## Band gaps of crystals that contain indium

Calculations with HSE06, run in VASP 6.6.1, gave the band gaps of 8 crystals that contain indium, which are listed in the table. Structural relaxation had been carried out earlier with PBE, and the relaxed structures were used as given. No calculation was needed for the mean atomic mass, which followed from the formula.

| crystal | band gap (eV) | mean atomic mass (u) |
|---|---|---|
| In4Sb3As (P-4m2) | 0.0 | 112 |
| In2SbN (P3m1) | 0.0 | 91 |
| In3B3Sb5As (P3m1) | 0.0 | 88 |
| AlInSbP (Pmm2) | 0.8 | 74 |
| Y3InN4 (R-3m) | 1.9 | 55 |
| YAlIn2N4 (Cmmm) | 1.3 | 50 |
| Al2GaInN4 (Pm) | 2.6 | 37 |
| Sc5InN6 (C2/m) | 1.7 | 35 |

Splitting the table gave a mean band gap of 0.2 eV for the 4 crystals that contain antimony and of 1.9 eV for the rest. On the whole, the band gap was smaller where the mean atomic mass was higher, although the tendency was not strict. Y3InN4 did not follow this tendency. Its mean atomic mass was higher than that of YAlIn2N4 (55 u against 50 u), yet its band gap was larger, at 1.9 eV against 1.3 eV. These calculations did not show whether all of these crystals can be made, and some of them exist only on paper.